We calculated the defect formation energy, maximum gap near the Fermi level and maximum atomic spin moment of 8 aluminium vacancies with LDA. The runs were done in VASP. The table below collects the results.

```
crystal    crystal structure                                                                 defect  defect formation energy (eV)  max. gap near the Fermi level (eV)  max. spin moment of an atom (μB)
Al3GaO6                   R3                             Al vacancy (site 3 of 3), cell of 39 atoms                         12.96                               4.881                              0.32
Ga3AlN4                 Cmm2    Al vacancy, +1% biaxial strain in the (110) plane, cell of 31 atoms                          9.84                               1.864                              0.41
Al2AsP                  P3m1                    Al vacancy (next to 1 As and 3 P), cell of 31 atoms                          4.80                               1.230                              0.12
ScAlO3                   R-3                                           Al vacancy, cell of 39 atoms                         13.03                               4.122                              0.31
AlGa2InO6                 R3                                           Al vacancy, cell of 39 atoms                         12.87                               2.759                              0.29
AlBN2                  P-4m2  Al vacancy, −1.2% biaxial strain in the (001) plane, cell of 63 atoms                          6.81                               2.523                              0.16
AlInO3                   R3c                                           Al vacancy, cell of 39 atoms                         13.20                               2.627                              0.28
Al2O3                   C2/m                             Al vacancy (6-fold site), cell of 29 atoms                         13.44                               4.938                              0.40
```

At 13.44 eV, the Al vacancy in Al2O3 shows the highest defect formation energy of the set. The Al vacancy in Al2AsP shows the lowest, with 4.80 eV. A higher defect formation energy usually goes with a larger maximum gap near the Fermi level in this set. An exception appears for the Al vacancy in AlInO3 and the Al vacancy in Al3GaO6. Their defect formation energies are 13.20 eV and 12.96 eV, so the defect formation energy of the Al vacancy in AlInO3 is higher. Their maximum gaps near the Fermi level are 2.627 eV and 4.881 eV, so the maximum gap near the Fermi level of the Al vacancy in AlInO3 is smaller. A similar defect formation energy does not imply a similar maximum gap near the Fermi level here. The Al vacancy in Al3GaO6 and the Al vacancy in AlGa2InO6 have defect formation energies of 12.96 eV and 12.87 eV but maximum gaps near the Fermi level of 4.881 eV and 2.759 eV. Each defect is neutral. Its energy is computed for atoms exchanged with the pure elements.